**Substitution energy and distance to the site's neighbours calculated for point defects in crystals that contain aluminium**

We report here the substitution energy and distance to the site's neighbours of 12 point defects in crystals that contain aluminium, as calculated at the r2SCAN level in the unnamed plane-wave code.

```
crystal     crystal structure                      defect  substitution energy (eV)  mean distance to neighbours (Å)
YSc3Al2N6                  C2  Cd-doped, cell of 36 atoms                      4.28                             2.37
Ga3AlN4                  P3m1   S-doped, cell of 32 atoms                      2.91                             2.28
AlPt3              Cu3Au type  Cd-doped, cell of 32 atoms                      2.03                             2.82
AlGa2In3N6                 Cm  Ge-doped, cell of 36 atoms                      1.54                             1.91
CaAl2O4                P2_1/m  Ti-doped, cell of 56 atoms                      1.36                             2.00
Al                        fcc  Ge-doped, cell of 36 atoms                      0.62                             2.84
Ti3Mn8Al                 P3m1  Zr-doped, cell of 36 atoms                      0.42                             2.83
MnAl                   P4/mmm  Ga-doped, cell of 32 atoms                      0.21                             2.67
AlCo                CsCl type  Ni-doped, cell of 32 atoms                     −0.01                             2.46
TiAl3              Cu3Au type  Zr-doped, cell of 32 atoms                     −0.27                             2.85
Mn3Al10              P6_3/mmc  Co-doped, cell of 26 atoms                     −0.39                             2.61
AlGaIn2O6               P-6m2  Zr-doped, cell of 30 atoms                     −3.39                             2.15
```

For the crystals in the table, the distance to the site's neighbours and the substitution energy appear to be unrelated.